For 10 point defects in crystals that contain tungsten, the distance to the site's neighbours, change in volume per atom and maximum gap near the Fermi level given here were computed at the r2SCAN+rVV10 level using the unnamed plane-wave code.

```
crystal,crystal structure,defect,mean distance to neighbours (Å),change in volume (%),max. gap near the Fermi level (eV)
WMo2Te4Se2,P-6m2,"Sb-doped, cell of 36 atoms",2.717,3.09,0.33
WMo3Te7Se,P3m1,"Cr-doped, cell of 48 atoms",2.641,-0.28,0.64
W4Te3Se5,Pm,"Ta-doped, cell of 24 atoms",2.625,0.37,0.87
WSeS,P-6m2,"Br-doped, cell of 48 atoms",2.616,-0.38,0.87
W2Se3S,Cm,8.33% Nb,2.550,-0.26,1.02
W4SeS7,P3m1,"As-doped, cell of 48 atoms",2.539,-0.19,0.91
WMo3S8,P-6m2,"Se-doped, cell of 36 atoms",2.527,0.63,0.90
WS2,P6_3/mmc,"Nb-doped, cell of 24 atoms",2.439,0.26,0.68
SrWO4,I4_1/a,25% Lu,2.353,-6.12,3.75
AlWO4,C2/m,"Br-doped, cell of 36 atoms",2.350,5.33,1.03
```

A larger distance to the site's neighbours usually goes with a smaller maximum gap near the Fermi level in this table. W2Se3S with 8.33% Nb and Nb-doped WS2 run counter to this tendency. W2Se3S with 8.33% Nb has the larger distance to the site's neighbours of the two, 2.550 Å against 2.439 Å, but a larger maximum gap near the Fermi level, 1.02 eV against 0.68 eV. Averaged over the 6 crystals that contain selenium, the maximum gap near the Fermi level is 0.77 eV. The remaining crystals average 1.59 eV.